Below are calculated values of the maximum gap near the Fermi level, outward shift of the neighbours and maximum shift of a host atom for 8 point defects in crystals that contain mercury, obtained with PBE in the unnamed plane-wave code.

```
crystal        crystal structure                                      defect  max. gap near the Fermi level (eV)  mean outward shift of neighbours (Å)  max. shift of a host atom (Å)
Cd4Hg2Se5S                    Cm  Cd vacancy (site 3 of 4), cell of 35 atoms                                 0.2                                 -0.13                          0.210
CdHgS2                        Cm  Hg vacancy (site 2 of 3), cell of 35 atoms                                 0.5                                 -0.11                          0.163
Zn3Hg3Te2Se3S               P31m                Se vacancy, cell of 35 atoms                                 0.6                                 -0.24                          2.207
AlInHgSe2S2                   C2                In vacancy, cell of 34 atoms                                 0.7                                 -0.58                          1.033
ZnHgS2                        Cm   S vacancy (site 4 of 6), cell of 35 atoms                                 1.1                                 -0.07                          0.776
Hg3AsSe3SI                P6_3mc         Se-on-Hg antisite, cell of 36 atoms                                 1.1                                  0.00                          1.025
ZnHgSiSe4                    I-4                Si vacancy, cell of 34 atoms                                 1.1                                 -0.52                          0.890
MgZn3Hg2S6                    Cm   S vacancy (site 5 of 6), cell of 23 atoms                                 1.2                                 -0.13                          0.724
```

- At one end of the range sits the S vacancy in MgZn3Hg2S6, whose maximum gap near the Fermi level is 1.2 eV, and at the other end sits the Cd vacancy in Cd4Hg2Se5S, with 0.2 eV.
- Across this set, knowing the maximum gap near the Fermi level of a crystal says little about its maximum shift of a host atom.
- For the 4 crystals that contain zinc, the mean maximum gap near the Fermi level comes to 1.0 eV, and for the rest it comes to 0.6 eV.